Crystals of four elements: net spin moments per atom

The net spin moments per atom of 10 crystals of four elements were computed at the AM05 level with Quantum ESPRESSO. The table below collects the results. Before these calculations, the structures had been relaxed with PBE. The mean atomic mass was not a result of the calculations. It followed directly from the formula.

| crystal | structure | mean atomic mass (u) | net moment per atom (μB) |
|---|---|---|---|
| Ca3VBiO7 | I4mm | 41.01 | 0.054 |
| Sc2TiBiO6 | R32 | 44.28 | 0.001 |
| LuGaFeO4 | R3m | 52.08 | 0.576 |
| Fe2CoNi2Pt3 | Pmm2 | 109.16 | 1.288 |
| LiCrSeS | R3m | 42.49 | 0.750 |
| La3Ti2AlO9 | P-3m1 | 45.56 | 0.000 |
| Ti3Co3Si2Ge | P-6 | 49.91 | 0.001 |
| Ta2NbVC4 | P-6m2 | 69.22 | 0.000 |
| V3Al3Bi2Sb | C2 | 85.94 | 0.144 |
| Li2MnMo3O8 | P6_3mc | 34.62 | 0.357 |

Of the entries, 3 contain titanium. Their mean net spin moment per atom was 0.001 μB, compared with 0.453 μB for the others. No clear relation between mean atomic mass and net spin moment per atom was seen in this table.